This table gives the minimum direct gap, formation energy, density and volume per atom for 13 crystals that contain aluminium. The values come from calculations with r2SCAN, done in VASP. Some of these crystals exist only on paper. Calculations like these do not show whether they can be made.

```
crystal,structure,minimum direct gap (eV),formation energy (eV/atom),density (g/cm³),volume per atom (Å³)
AlGaBiAs,I2_12_12_1,0.276,-0.242,5.848,27.018
AlAgS2,Amm2,0.584,-0.746,3.908,21.134
YScAl2N4,P4mm,0.627,-1.570,4.576,11.061
Y3AlIn2N6,P4mm,0.991,-1.110,6.371,13.192
AlIn7AsP7,Pm,1.068,-0.405,4.598,25.333
AlInAs2,P-4m2,1.197,-0.500,4.752,25.476
Al2GaSb3,Imm2,1.344,-0.245,4.611,29.349
Sc2AlIn3N6,Fmmm,1.716,-0.833,6.479,11.648
Al5As4P,Imm2,1.768,-0.652,3.457,22.361
YAlInN3,Imm2,1.852,-0.957,6.304,11.973
Al3GaP4,Cc,1.916,-0.689,2.789,20.432
Al4AsP3,R3m,2.616,-0.713,2.719,21.054
AlGa3O6,R3,4.321,-2.411,5.878,9.383
```

The volume per atom ranges from 9.383 Å³ for AlGa3O6 to 29.349 Å³ for Al2GaSb3. As a tendency, the formation energy is higher in crystals whose volume per atom is larger. This does not hold for every pair. Compare AlAgS2 with Al3GaP4. The volume per atom is larger for AlAgS2 (21.134 Å³) than for Al3GaP4 (20.432 Å³). Still, the formation energy of AlAgS2 is lower, at -0.746 eV/atom against -0.689 eV/atom.